Calculations with LDA in CP2K 2026.2 supply the ionisation energy and minimum direct gap of 12 films with (10-10) faces, and the table collects the results. It should be kept in mind that the geometries come from a prior relaxation with PBE.

| crystal | crystal structure | film | ionisation energy (eV) | minimum direct gap (eV) |
|---|---|---|---|---|
| SiC(10-10) | P6_3mc | 10.7 Å, H-capped | 4.94 | 2.612 |
| Mg6Te2SeS3(10-10) | P31m | 6.4 Å | 6.11 | 2.441 |
| Al5InN6(10-10) | P31m | 14.4 Å | 6.28 | 2.471 |
| PbS(10-10) | P6_3mc | 10.7 Å | 5.20 | 0.639 |
| MgTe(10-10) | wurtzite | 4.0 Å | 6.09 | 2.760 |
| Sc2AlN3(10-10) | P-3m1 | 5.4 Å | 5.31 | 1.763 |
| TiSiC2(10-10) | P6_3mc | 13.8 Å | 3.56 | 0.297 |
| Sc2InN3(10-10) | P-3m1 | 8.4 Å | 4.12 | 0.361 |
| Al3In3Sb2AsP3(10-10) | P31m | 18.9 Å | 4.60 | 0.511 |
| GaN(10-10) | wurtzite | 8.4 Å | 6.03 | 1.553 |
| Si(10-10) | P6_3/mmc | 16.7 Å, H-capped | 4.43 | 0.624 |
| BP(10-10) | wurtzite | 8.3 Å | 5.41 | 1.792 |

Of all the crystals in the table, MgTe(10-10) has the largest minimum direct gap, at 2.760 eV, whereas TiSiC2(10-10) has the smallest minimum direct gap, at 0.297 eV. Crystals with a higher ionisation energy tend to have a larger minimum direct gap as well, although this is a tendency rather than a strict rule.

GaN(10-10) and SiC(10-10) run against this tendency. GaN(10-10) has the higher ionisation energy (6.03 eV against 4.94 eV), while its minimum direct gap of 1.553 eV is smaller than the 2.612 eV of SiC(10-10). A further exception is Al5InN6(10-10): its ionisation energy of 6.28 eV is higher than the 6.09 eV of MgTe(10-10), yet its minimum direct gap, 2.471 eV, is smaller than that of MgTe(10-10), 2.760 eV. A close similarity in ionisation energy does not guarantee one in minimum direct gap. MgTe(10-10) (6.09 eV) and GaN(10-10) (6.03 eV) are a case in point, with a minimum direct gap of 2.760 eV and 1.553 eV.